I calculated the minimum optical phonon frequency, maximum zone-centre phonon frequency without LO shift and volume per atom of 9 crystals of space group Pnnm with PBE, using VASP, and the values are collected in the table below.

```
crystal  min. optical phonon at Γ (cm⁻¹)  max. phonon at Γ, no LO shift (cm⁻¹)  volume per atom (Å³)
NiPb2                               30.6                                 187.3                24.396
OsSb2                               91.6                                 224.6                22.028
RuSb2                               86.4                                 234.5                21.804
FeSe2                              144.9                                 308.1                16.664
OsAs2                              127.7                                 311.8                17.424
FeS2                               201.4                                 454.4                13.564
OsP2                               151.9                                 523.6                14.956
PtO2                               170.0                                 668.9                11.073
Al2O3                               56.5                                1151.3                13.825
```

As far as I can see, maximum zone-centre phonon frequency without LO shift tends to drop as volume per atom rises in this set. OsAs2 and FeSe2 don't fit the trend. Although OsAs2 has the larger volume per atom (17.424 Å³ versus 16.664 Å³), its maximum zone-centre phonon frequency without LO shift is higher: 311.8 cm⁻¹ against 308.1 cm⁻¹. Going down the group, the volume per atom rises at every step: OsP2 14.956 Å³, OsAs2 17.424 Å³, OsSb2 22.028 Å³.

With PBE, calculated volumes usually come out slightly too large, so the densities are slightly too low.